The table lists substitution energy, density of states near the Fermi level and change in volume per atom for 7 point defects in crystals that contain selenium, all calculated at the PBEsol level with Quantum ESPRESSO.

```
crystal    crystal structure                                                              defect  substitution energy (eV)  DOS within 0.4 eV of the Fermi level (states/eV per atom)  change in volume (%)
PdTeSe                  P3m1                                           I-doped, cell of 27 atoms                       0.4                                                       0.46                 2.552
Ni4As3Se5                 R3                                          Pd-doped, cell of 24 atoms                      -0.1                                                       0.53                 2.029
PdSbSe                 P2_13                                          Br-doped, cell of 24 atoms                       0.3                                                       0.38                 1.175
YSe                   I4/mmm  I-doped, −2.4% biaxial strain in the (001) plane, cell of 32 atoms                       2.7                                                       0.48                 0.514
PdSe2                   Pa-3                                          Br-doped, cell of 24 atoms                       0.2                                                       0.54                 0.389
InMo6Se8                 R-3                                           S-doped, cell of 30 atoms                      -0.5                                                       0.55                -0.798
Cu4Te3Se               P-6m2                                           P-doped, cell of 32 atoms                       0.3                                                       0.49                -2.152
```

Broadly, where the substitution energy is higher, the density of states near the Fermi level is lower. Not every pair fits. I-doped YSe has 2.7 eV for the substitution energy and Br-doped PdSbSe has 0.3 eV, but the density of states near the Fermi level of I-doped YSe (0.48 states/eV per atom) is higher than that of Br-doped PdSbSe (0.38 states/eV per atom).